# Comparing formation energy, mean nearest-neighbour distance and density among crystals that contain molybdenum

Below, 9 crystals that contain molybdenum are compared by their formation energy, mean nearest-neighbour distance and density, each calculated with PBE as implemented in VASP 6.6.1.

```
crystal     structure  formation energy (eV/atom)  mean nearest-neighbour distance (Å)  density (g/cm³)
Ta3Mo3C4         P3m1                     -0.3079                               2.1614           11.801
MoSBr           F-43m                     -0.8197                               2.4958            5.417
Cu2MoSnSe6         R3                     -0.1988                               2.4261            5.902
MoTeO6           I4/m                     -1.3189                               1.9036            4.938
Mo3Si           Fm-3m                     -0.0553                               2.6856            8.796
Nb3MoSi8         P2/m                     -0.4626                               2.6626            5.723
CrW3Mo2N6        C2/m                     -0.3164                               2.1409           12.203
AlPtMo6          Pm-3                     -0.1884                               2.5344           10.658
NbWMo2           P2/m                     -0.0559                               2.7571           11.884
```

The mean nearest-neighbour distance and the formation energy tend to rise together, with a larger mean nearest-neighbour distance generally accompanied by a higher formation energy. Nb3MoSi8 does not fit this tendency: its mean nearest-neighbour distance is larger than that of Cu2MoSnSe6 (2.6626 Å against 2.4261 Å), yet its formation energy is lower (-0.4626 eV/atom against -0.1988 eV/atom). The volumes calculated with PBE tend to be slightly larger than measured values, so the densities are slightly underestimated.